This table contains 9 films with (11-20) faces. For each, the ionisation energy and band gap were calculated with WC in SIESTA 5.4.2. Before these calculations, all structures had been relaxed with PBE.

| crystal | crystal structure | film | ionisation energy (eV) | band gap (eV) |
|---|---|---|---|---|
| CaBe2CS(11-20) | P3m1 | 3.4 Å | 2.75 | 1.556 |
| HgSnCO(11-20) | R3m | 14.5 Å | 5.00 | 0.244 |
| GaAlAs2(11-20) | R3m | 6.1 Å | 5.15 | 0.339 |
| AlGa2N3(11-20) | P3m1 | 4.8 Å | 5.37 | 1.285 |
| Zn5Te3Se2(11-20) | R3m | 8.5 Å | 5.41 | 1.903 |
| KCaCO3F(11-20) | P-6m2 | 10.3 Å | 5.43 | 4.371 |
| SiC(11-20) | wurtzite | 4.6 Å, H-capped | 5.49 | 3.598 |
| Ca2ClF3(11-20) | R3m | 5.9 Å | 6.18 | 5.378 |
| LiNbO3(11-20) | R3c | 5.2 Å | 6.28 | 3.456 |

The band gap and the ionisation energy tend to rise together: where the band gap is larger, the ionisation energy is mostly higher as well. CaBe2CS(11-20) and GaAlAs2(11-20) depart from this tendency. The band gap of CaBe2CS(11-20) is larger (1.556 eV against 0.339 eV), but its ionisation energy is lower (2.75 eV against 5.15 eV). Likewise, KCaCO3F(11-20) has a larger band gap than LiNbO3(11-20) (4.371 eV against 3.456 eV) and still shows a lower ionisation energy (5.43 eV against 6.28 eV).